**Calculated density of states near the Fermi level, surface energy, mean nearest-neighbour distance and work function of films with (100) faces**

This table covers 13 films with (100) faces. The density of states near the Fermi level, surface energy, mean nearest-neighbour distance and work function shown for each were computed with PBEsol, and the runs were done in the unnamed plane-wave code.

| crystal | crystal structure | film | DOS within 0.2 eV of the Fermi level (states/eV per atom) | surface energy (J/m²) | mean nearest-neighbour distance (Å) | work function (eV) |
|---|---|---|---|---|---|---|
| NiPtMo(100) | Imm2 | 5.4 Å | 0.8 | 2.670 | 2.49 | 4.9 |
| WP2(100) | C2/m | 11.1 Å | 0.4 | 1.796 | 2.40 | 4.7 |
| Al5Cu3Ru2(100) | C2/m | 12.1 Å | 0.4 | 2.306 | 2.48 | 4.6 |
| FeCo8(100) | I4/mmm | 14.8 Å | 1.1 | 2.966 | 2.40 | 4.5 |
| Ag8Au(100) | I4/mmm | 17.2 Å | 0.3 | 1.216 | 2.83 | 4.3 |
| Ta2CN(100) | Imm2 | 4.5 Å | 0.7 | 3.252 | 2.08 | 4.2 |
| Hf2SiC(100) | Pmn2_1 | 6.4 Å | 0.4 | 2.320 | 2.23 | 4.1 |
| TaWMo(100) | I4mm | 7.9 Å | 1.1 | 3.946 | 2.63 | 4.1 |
| CaCu2O3(100) | Pmmn | 6.1 Å | 0.8 | 0.817 | 1.90 | 4.0 |
| TiSi(100) | Cmmm | 7.2 Å | 0.7 | 1.749 | 2.62 | 4.0 |
| ZrHfCu(100) | I4mm | 6.3 Å | 1.2 | 2.160 | 2.73 | 3.9 |
| Ti2InNi2(100) | P4_2/mnm | 10.3 Å | 1.0 | 2.182 | 2.48 | 3.9 |
| ZrTi4N5(100) | C2/m | 8.8 Å | 0.4 | 2.873 | 1.99 | 3.9 |

Knowing the mean nearest-neighbour distance of a crystal here tells you little about its density of states near the Fermi level. The mean nearest-neighbour distance is largest for Ag8Au(100), with 2.83 Å, and smallest for CaCu2O3(100), with 1.90 Å. A similar mean nearest-neighbour distance does not mean a similar density of states near the Fermi level. For TaWMo(100) and TiSi(100) the mean nearest-neighbour distance is 2.63 Å and 2.62 Å, but the density of states near the Fermi level is 1.1 states/eV per atom and 0.7 states/eV per atom.